Listed here are 12 crystals of space group P3m1 with their mean nearest-neighbour distance and formation energy. The values were calculated with r2SCAN, using the unnamed code. Mean atomic masses are derived from the formulae, not from the calculations.

```
crystal     mean atomic mass (u)  mean nearest-neighbour distance (Å)  formation energy (eV/atom)
Al5InPN5                    29.2                               1.9263                      −1.059
Ti2MoCN2                    38.6                               2.1077                      −1.213
Zr2NbAl3N6                  36.7                               2.1106                      −1.398
Ga2InBi3N6                  80.4                               2.1202                       0.318
ZrTiNbN3                    45.7                               2.1862                      −1.648
ZrTaNbN3                    67.9                               2.2078                      −1.356
Al5InP6                     36.3                               2.3866                      −0.664
Al2AgAuS4                   60.9                               2.3891                      −0.775
AlIn2As3                    80.2                               2.5445                      −0.447
Ga2In4Sb5N                 101.8                               2.5766                      −0.035
Cd2PbSe3                   111.5                               2.7015                      −0.636
LaZnAuSb2                  129.0                               2.7874                      −0.693
```

Of the crystals listed, LaZnAuSb2 has the largest mean nearest-neighbour distance, at 2.7874 Å, and Al5InPN5 the smallest, at 1.9263 Å. On the whole, the mean atomic mass is higher where the mean nearest-neighbour distance is larger. Compared with Ga2InBi3N6, Al5InP6 has the larger mean nearest-neighbour distance (2.3866 Å against 2.1202 Å) and yet the lower mean atomic mass (36.3 u against 80.4 u). The mean nearest-neighbour distances of Zr2NbAl3N6 and Ga2InBi3N6, 2.1106 Å and 2.1202 Å, are nearly equal, whereas their mean atomic masses, 36.7 u and 80.4 u, are distinctly apart.